The table lists the minimum direct gaps of 9 crystals that contain nitrogen, calculated with PBE0@PBE in GPAW. All calculations use structures previously relaxed with PBE. Mean atomic mass: computed from the formula, independent of the calculations.

| crystal | structure | mean atomic mass (u) | minimum direct gap (eV) |
|---|---|---|---|
| Si3N4 | P6_3/m | 20.04 | 6.674 |
| Mg4ZrN4 | P-43m | 27.16 | 4.572 |
| GaAlN2 | R3m | 31.18 | 4.432 |
| Si5GeN8 | R-3m | 23.22 | 4.331 |
| HfAlN2F | P-6m2 | 50.50 | 3.894 |
| Zr5SiN8 | I-4 | 42.59 | 3.186 |
| Si2Ge3PbN8 | Pm | 42.38 | 3.161 |
| AlIn2N3 | I-4m2 | 49.77 | 1.967 |
| GaInN2 | P3m1 | 53.14 | 1.653 |

Si3N4 has the largest minimum direct gap in the table, 6.674 eV. The smallest is that of GaInN2, 1.653 eV. A higher mean atomic mass mostly goes with a smaller minimum direct gap in these crystals. An exception is HfAlN2F: its mean atomic mass is higher than that of Si2Ge3PbN8 (50.50 u against 42.38 u), yet its minimum direct gap is larger (3.894 eV against 3.161 eV).